This entry covers 6 films with (001) faces. Their band gap, electron affinity and ionisation energy were calculated with PBE, using GPAW 26.7.0. Structures were relaxed beforehand with PBEsol.

| crystal | crystal structure | film | band gap (eV) | electron affinity (eV) | ionisation energy (eV) |
|---|---|---|---|---|---|
| NaPF6(001) | Fm-3m | 11.7 Å | 6.88 | 2.19 | 9.1 |
| SiO2(001) | P4_12_12 | 7.0 Å | 3.83 | 4.00 | 7.8 |
| KCl(001) | rock salt | 12.5 Å | 4.96 | 1.20 | 6.2 |
| Zr3Sn2O10(001) | – | 8 Å, Sn at the surface | 1.53 | 4.52 | 6.1 |
| ZrO2(001) | I4_1/amd | 5.3 Å | 3.62 | 2.26 | 5.9 |
| PbSe(001) | rock salt | 9.1 Å | 0.74 | 3.51 | 4.2 |

The largest band gap here is 6.88 eV, for NaPF6(001). The smallest is 0.74 eV, for PbSe(001). Sorting by ionisation energy roughly sorts by band gap in the same direction. The match is not exact. SiO2(001) has a higher ionisation energy than KCl(001), at 7.8 eV against 6.2 eV. Yet its band gap is smaller, at 3.83 eV against 4.96 eV.